The following table summarises calculated shear modulus and Debye temperature for 15 crystals of space group P4/mmm that contain tellurium, obtained with PBEsol in Quantum ESPRESSO. The mean atomic mass listed in the table is obtained from the formula, not from the calculations.

| crystal | mean atomic mass (u) | shear modulus (GPa) | elastic Debye temperature (K) |
|---|---|---|---|
| SrCaTe2 | 96 | 23.40 | 227.8 |
| Ba2TeSe | 120 | 19.98 | 192.6 |
| GeSnTe2 | 112 | 36.43 | 254.9 |
| Ba2TeS | 109 | 21.25 | 207.7 |
| K4TeSe | 60 | 7.78 | 170.9 |
| CaPbTe2 | 126 | 23.77 | 199.7 |
| Pb2TeSe | 155 | 28.04 | 193.3 |
| La2TeS | 109 | 31.65 | 243.4 |
| La2PTe | 109 | 38.30 | 268.1 |
| Pb2TeS | 144 | 28.57 | 201.8 |
| Ca2TeSe | 72 | 29.25 | 285.6 |
| Cd3SnTe4 | 121 | 24.31 | 201.8 |
| Ca2TeS | 60 | 31.32 | 320.5 |
| Sr2TeS | 84 | 26.59 | 256.7 |
| BaSrTe2 | 120 | 19.45 | 190.5 |

The shear modulus ranges from 7.78 GPa for K4TeSe to 38.30 GPa for La2PTe. Sorting the crystals by shear modulus reveals a general tendency for the Debye temperature to be higher where the shear modulus is higher. A counterexample is provided by Pb2TeSe, whose shear modulus of 28.04 GPa is higher than the 23.40 GPa of SrCaTe2, while its Debye temperature of 193.3 K is lower than that of SrCaTe2, which is 227.8 K. Another such case concerns GeSnTe2 and Ca2TeSe. Of the two, GeSnTe2 has the higher shear modulus, 36.43 GPa as opposed to 29.25 GPa. Even so, its Debye temperature is lower, with 254.9 K for GeSnTe2 and 285.6 K for Ca2TeSe. A steady fall of the shear modulus is seen in Ca2TeS 31.32 GPa, Sr2TeS 26.59 GPa, Ba2TeS 21.25 GPa, a series whose members differ only in one element taken from successive rows of the same group.